## Minimum direct gap and mean nearest-neighbour distance for a set of crystals of two elements

Given: the minimum direct gap and mean nearest-neighbour distance of 9 crystals of two elements, as calculated with sX-LDA in VASP 6.6.1. Only the mean atomic mass is taken from the formula. The calculations do not supply it.

```
crystal           minimum direct gap (eV)  mean atomic mass (u)  mean nearest-neighbour distance (Å)
CdTe (wurtzite)                       1.4                120.00                                 2.80
PtS2 (P6_3mc)                         1.5                 86.40                                 2.35
Y2Se3 (P-3m1)                         2.0                 82.95                                 2.81
InS (P6_3/mmc)                        1.1                 73.44                                 2.51
SnS2 (CdI2 type)                      2.5                 60.94                                 2.55
SnS2 (P6_3mc)                         2.0                 60.94                                 2.55
GaS (P6_3/mmc)                        2.2                 50.89                                 2.32
Y2O3 (P-3m1)                          6.1                 45.16                                 2.23
AlS (P6_3/mmc)                        2.7                 29.52                                 2.28
```

As a tendency, the mean atomic mass is higher where the mean nearest-neighbour distance is larger. An exception: SnS2 (CdI2 type) has a larger mean nearest-neighbour distance than PtS2 (2.55 Å against 2.35 Å), and still its mean atomic mass of 60.94 u is lower than that of PtS2, 86.40 u.